**Point defects in crystals that contain tellurium and their calculated change in volume per atom and distance to the site's neighbours**

The table lists the change in volume per atom and distance to the site's neighbours of 7 point defects in crystals that contain tellurium, calculated with vdW-DF3-opt1 in Quantum ESPRESSO.

| crystal | crystal structure | defect | change in volume (%) | mean distance to neighbours (Å) |
|---|---|---|---|---|
| TiTe2 | CdI2 type | Ga-doped, cell of 27 atoms | 1.24 | 2.816 |
| ZnTe | zinc blende | 12.5% Ga | 2.70 | 2.737 |
| Ga2TeSe2 | I4_1md | Sn-doped, cell of 40 atoms | 0.82 | 2.800 |
| SiTe2 | CdI2 type | Cd-doped, cell of 27 atoms | 1.00 | 2.881 |
| CdTe | wurtzite | S-doped, cell of 36 atoms | -1.75 | 2.585 |
| GeTe | R3m | Cd-doped, cell of 32 atoms | -0.02 | 3.027 |
| GeBi2Te4 | R-3m | P-doped, cell of 28 atoms | -2.53 | 2.742 |

Sorting the crystals by distance to the site's neighbours does not produce any clear ordering in change in volume per atom. The distance to the site's neighbours of Cd-doped GeTe, 3.027 Å, is the largest distance to the site's neighbours in the set. At the other end lies S-doped CdTe, with 2.585 Å. Although the distance to the site's neighbours of ZnTe with 12.5% Ga (2.737 Å) is close to that of P-doped GeBi2Te4 (2.742 Å), the change in volume per atom is 2.70 % for ZnTe with 12.5% Ga and -2.53 % for P-doped GeBi2Te4.